# Summary of electron affinity, ionisation energy and band gap across films that contain sodium

You'll find 18 films that contain sodium listed below together with their electron affinity, ionisation energy and band gap, each calculated with PBEsol using VASP.

```
crystal            crystal structure                     film  electron affinity (eV)  ionisation energy (eV)  band gap (eV)
NaMoO3F(010)                  P2_1/m                    7.4 Å                     4.9                   8.078            3.2
Na2Li2TeSe(11-20)                R3m                    9.4 Å                     2.2                   4.471            2.2
NaTaN2(11-20)                   R-3m                    9.3 Å                     2.4                   3.822            1.5
NaSb(001)                     P2_1/c                    5.5 Å                     2.5                   3.666            1.2
NaZnP(100)                    P4/nmm                   10.0 Å                     3.2                   3.803            0.6
Na5BrCl4(11-20)                 R-3m                    4.0 Å                     2.0                   6.308            4.3
Na2Te(311)              antifluorite                    8.7 Å                     2.5                   3.889            1.3
NaC(110)                    I4_1/acd                    7.1 Å                     1.6                   4.928            3.3
Na4SeS(101)                   P4/mmm                   11.5 Å                     1.8                   4.022            2.2
NaClO3(001)                   P2_1/m                    6.2 Å                     1.4                   6.765            5.4
Na3Li2Cl5(001)                     –  14 Å, Li at the surface                     2.3                   7.175            4.9
NaI(110)                   rock salt                   11.3 Å                     2.4                   5.550            3.2
Na3Ag2I5(110)                      –  11 Å, Ag at the surface                     4.5                   6.256            1.7
Na4Ag2S3(111)                      –  11 Å, Ag at the surface                     4.7                   5.404            0.7
NaS(11-20)                  P6_3/mmc                   11.1 Å                     2.9                   4.096            1.2
NaLi5P2(11-20)                  P3m1                    4.3 Å                     2.2                   2.851            0.7
NaMgF3(100)                     Pnma                    5.5 Å                     1.9                   7.787            5.9
NaLaO2(001)                 I4_1/amd                   14.2 Å                     1.1                   3.233            2.1
```

There is a general tendency for the ionisation energy to be higher where the band gap is larger. Take NaLaO2(001) and Na4Ag2S3(111), which do not fit: the band gap of NaLaO2(001) is larger (2.1 eV, against 0.7 eV for Na4Ag2S3(111)), whilst its ionisation energy is lower (3.233 eV, against 5.404 eV). The ionisation energy ranges from 2.851 eV for NaLi5P2(11-20) up to 8.078 eV for NaMoO3F(010).